## Formation energies of crystals that contain niobium from calculation

The following table reports calculated formation energies for 15 crystals that contain niobium, obtained with r2SCAN in GPAW 26.7.0. The column for the mean atomic mass contains values derived from the chemical formulae, not from the calculations.

| crystal | structure | mean atomic mass (u) | formation energy (eV/atom) |
|---|---|---|---|
| SrNb2C2 | P2/m | 59.5 | -0.0356 |
| Nb6SnPb | Pm-3 | 110.4 | -0.1144 |
| Nb6AlGa | Pm-3 | 81.8 | -0.2372 |
| Nb6AsC5 | P-31m | 57.7 | -0.4062 |
| NbW2CN2 | Cm | 83.4 | -0.4906 |
| NbIr6W | P-6m2 | 178.8 | -0.5246 |
| Zr2Nb4C3 | P-3m1 | 65.6 | -0.6300 |
| Ta3NbC4 | C2/m | 85.5 | -0.7285 |
| Nb3AsP2 | Cm | 69.3 | -1.0042 |
| TaNb2V3N6 | Amm2 | 50.3 | -1.2325 |
| Nb3V2N5 | Cm | 45.1 | -1.2908 |
| Ti2NbN3 | Pmmn | 38.4 | -1.6614 |
| Ti3NbN4 | P4/mmm | 36.6 | -1.7174 |
| HfNb2O6 | P4_2/mnm | 51.1 | -3.0671 |
| YScNb2O8 | P2 | 37.3 | -3.4179 |

The mean atomic mass and the formation energy are positively correlated: where the mean atomic mass is higher, the formation energy is usually higher too. Comparing NbIr6W and SrNb2C2 shows a deviation from this behaviour, since NbIr6W combines a higher mean atomic mass (178.8 u against 59.5 u) with a formation energy that is lower (-0.5246 eV/atom against -0.0356 eV/atom). A mean formation energy of -0.4582 eV/atom is found for the 5 crystals that contain carbon, and one of -1.4267 eV/atom for all others.